**Data set: sheets that contain iodine and their electron affinity, ionisation energy and band gap**

Below are 6 sheets that contain iodine. Their electron affinity, ionisation energy and band gap were computed at the r2SCAN level with VASP. The geometries used here come from an earlier relaxation with PBE+D3(BJ).

| crystal | form | electron affinity (eV) | ionisation energy (eV) | band gap (eV) |
|---|---|---|---|---|
| InAgI4 | 3 layers | 5.0 | 5.80 | 0.8 |
| HfIN | 3 layers | 4.0 | 5.23 | 1.2 |
| AsI3 | 4 layers | 4.1 | 6.29 | 2.2 |
| CdI2 | parallel, I over a deeper I | 3.8 | 6.58 | 2.8 |
| MnPbI2Cl2 | 2 layers | 3.5 | 6.44 | 2.9 |
| MgIBr | single layer | 2.2 | 6.46 | 4.3 |

Compare any two crystals in the table. In most cases, the one with the larger band gap also has the higher ionisation energy. An example against the trend is HfIN compared with InAgI4. With 1.2 eV against 0.8 eV, HfIN has the larger band gap. Its ionisation energy, however, is lower: 5.23 eV against 5.80 eV. The ionisation energy ranges from 5.23 eV for HfIN to 6.58 eV for CdI2. So CdI2 has the highest value, and HfIN has the lowest.